Calculated minimum direct gap, density, formation energy and volume per atom of crystals of space group P3m1

We calculate the minimum direct gap, density, formation energy and volume per atom of 14 crystals of space group P3m1 with rev-vdW-DF2 in VASP, and the table below gives the results.

| crystal | minimum direct gap (eV) | density (g/cm³) | formation energy (eV/atom) | volume per atom (Å³) |
|---|---|---|---|---|
| AlGePS | 1.48 | 3.067 | -0.5213 | 22.015 |
| ZrSnS4 | 1.48 | 4.089 | -1.1097 | 22.891 |
| ScAlB2N4 | 1.37 | 3.585 | -0.7076 | 8.661 |
| AgBiNF | 1.29 | 7.772 | -0.2256 | 18.688 |
| ZrSn4Se2S8 | 1.00 | 4.611 | -0.7099 | 23.542 |
| Zr3Se2S4 | 0.97 | 4.434 | -1.5960 | 23.298 |
| Zr2Se3S | 0.88 | 5.114 | -1.4528 | 24.429 |
| Mo4Te5Se3 | 0.82 | 7.444 | -0.3941 | 23.400 |
| LaGe2SbTe5 | 0.67 | 6.115 | -0.4680 | 31.498 |
| InGe2BiTe5 | 0.62 | 6.769 | -0.1687 | 30.176 |
| Zn2SnTeSe2 | 0.53 | 5.512 | -0.3583 | 26.864 |
| ZrTiS4 | 0.43 | 3.525 | -1.5553 | 20.988 |
| Ge2SnTeSe2 | 0.38 | 5.841 | -0.2609 | 26.035 |
| Ga4TeSe2S | 0.26 | 4.831 | -0.5110 | 25.631 |

Crystals with a higher formation energy mostly have a higher density as well. AlGePS and Zr3Se2S4 go against this tendency: AlGePS has the higher formation energy (-0.5213 eV/atom against -1.5960 eV/atom), yet its density is lower, 3.067 g/cm³ against 4.434 g/cm³. Likewise, ScAlB2N4 shows the higher formation energy (-0.7076 eV/atom, compared with -1.4528 eV/atom for Zr2Se3S), while its density is lower: 3.585 g/cm³ against 5.114 g/cm³ for Zr2Se3S. The density ranges from 3.067 g/cm³ for AlGePS to 7.772 g/cm³ for AgBiNF. The mean density comes to 4.239 g/cm³ for the 7 crystals that contain sulfur and to 6.148 g/cm³ for the others.